For 8 films that contain platinum, the density of states near the Fermi level and work function are given in the following table. The values were obtained from calculations with optB88-vdW in VASP. The structures were not relaxed in these calculations. They had already been relaxed with PBEsol.

| crystal | crystal structure | film | DOS within 0.2 eV of the Fermi level (states/eV per atom) | work function (eV) |
|---|---|---|---|---|
| PtIrSiGe(100) | Pmn2_1 | 3.6 Å | 0.47 | 4.9 |
| Fe2Ni3Pt3(111) | – | 8 Å, Pt at the surface | 0.86 | 5.6 |
| Ga3Pt2(0001) | P-3m1 | 5.2 Å | 0.43 | 4.7 |
| PtIrSi2(010) | P2_1/m | 7.1 Å | 0.46 | 5.1 |
| Pt2Bi3Sb(0001) | R-3 | 11.9 Å | 0.62 | 4.4 |
| NiPtSiGe(110) | P4mm | 9.4 Å | 0.25 | 4.9 |
| Zn2NiPt(110) | Pmmm | 10.7 Å | 0.37 | 5.1 |
| Pt2Te3Se(10-10) | – | 14 Å, Se at the surface | 0.41 | 5.4 |

The smallest work function in this set, 4.4 eV, belongs to Pt2Bi3Sb(0001), and the largest work function, 5.6 eV, belongs to Fe2Ni3Pt3(111). If the density of states near the Fermi level and the work function of the crystals are compared, no clear pattern is found.